For 12 crystals that contain platinum we calculated the density, formation energy and volume per atom with r2SCAN in the unnamed code, and the table collects those values.

```
crystal      structure  density (g/cm³)  formation energy (eV/atom)  volume per atom (Å³)
TiPt8           I4/mmm           19.585                       −0.49                  15.2
ThPt3         P6_3/mmc           18.012                       −1.14                  18.8
AlPt3           I4/mcm           17.227                       −0.73                  14.8
Pt3Rh5          I4/mmm           15.965                       −0.02                  14.3
Fe4Ni7Pt5         Cmm2           13.272                       −0.24                  12.6
YPt2SnP         P4/nmm           10.689                       −0.93                  19.5
TaNbAl10Pt4       Cmmm            9.020                       −0.66                  15.2
In6Pt           P4/mmm            8.562                       −0.18                  24.5
PtS2              Pa-3            8.527                       −0.18                  16.8
Ti2AlPt         P4/mmm            8.332                       −0.65                  15.8
V8Pt            I4/mmm            8.310                       −0.23                  13.4
SrCaTiPtO6         I-4            6.591                       −2.58                  11.8
```

For formation energy and density, there's no clear pattern across the table.